## Point defects in crystals that contain tellurium, calculated maximum gap near the Fermi level, change in volume per atom and distance to the site's neighbours

The maximum gap near the Fermi level, change in volume per atom and distance to the site's neighbours of 9 point defects in crystals that contain tellurium were calculated with r2SCAN+rVV10 in the unnamed plane-wave code and are listed below.

```json
[
  {"crystal": "Ga2In2TeSe3", "crystal structure": "Cm", "defect": "P-doped, +1% biaxial strain in the (100) plane, cell of 32 atoms", "max. gap near the Fermi level (eV)": 0.40, "change in volume (%)": -1.672, "mean distance to neighbours (Å)": 2.434},
  {"crystal": "Ge4SnTe4Se", "crystal structure": "R3m", "defect": "I-doped, cell of 30 atoms", "max. gap near the Fermi level (eV)": 0.46, "change in volume (%)": -0.078, "mean distance to neighbours (Å)": 3.075},
  {"crystal": "SnBiSbTe4", "crystal structure": "C2/m", "defect": "Ag-doped, cell of 42 atoms", "max. gap near the Fermi level (eV)": 0.50, "change in volume (%)": -2.041, "mean distance to neighbours (Å)": 3.033},
  {"crystal": "GeSb4Te6S", "crystal structure": "P-3m1", "defect": "Hf-doped, cell of 36 atoms", "max. gap near the Fermi level (eV)": 0.50, "change in volume (%)": 0.218, "mean distance to neighbours (Å)": 2.909},
  {"crystal": "GaCuTe2", "crystal structure": "I-42d", "defect": "Zn-doped, +1.6% biaxial strain in the (001) plane, cell of 32 atoms", "max. gap near the Fermi level (eV)": 0.51, "change in volume (%)": 1.186, "mean distance to neighbours (Å)": 2.661},
  {"crystal": "Bi3SbTe6", "crystal structure": "R3m", "defect": "Ge-doped, cell of 40 atoms", "max. gap near the Fermi level (eV)": 0.52, "change in volume (%)": -1.732, "mean distance to neighbours (Å)": 3.054},
  {"crystal": "WTe2", "crystal structure": "P6_3/mmc", "defect": "Ge-doped, cell of 24 atoms", "max. gap near the Fermi level (eV)": 0.52, "change in volume (%)": -0.128, "mean distance to neighbours (Å)": 2.492},
  {"crystal": "GeSnBi4Te8", "crystal structure": "C2/m", "defect": "P-doped, cell of 28 atoms", "max. gap near the Fermi level (eV)": 0.70, "change in volume (%)": -2.842, "mean distance to neighbours (Å)": 2.725},
  {"crystal": "Al4TeSeS2", "crystal structure": "P3m1", "defect": "Ge-doped, cell of 32 atoms", "max. gap near the Fermi level (eV)": 0.81, "change in volume (%)": -1.138, "mean distance to neighbours (Å)": 2.598}
]
```

There is no clear relation between the distance to the site's neighbours and the maximum gap near the Fermi level of these crystals. The distance to the site's neighbours is largest for I-doped Ge4SnTe4Se (3.075 Å) and smallest for P-doped Ga2In2TeSe3 (2.434 Å).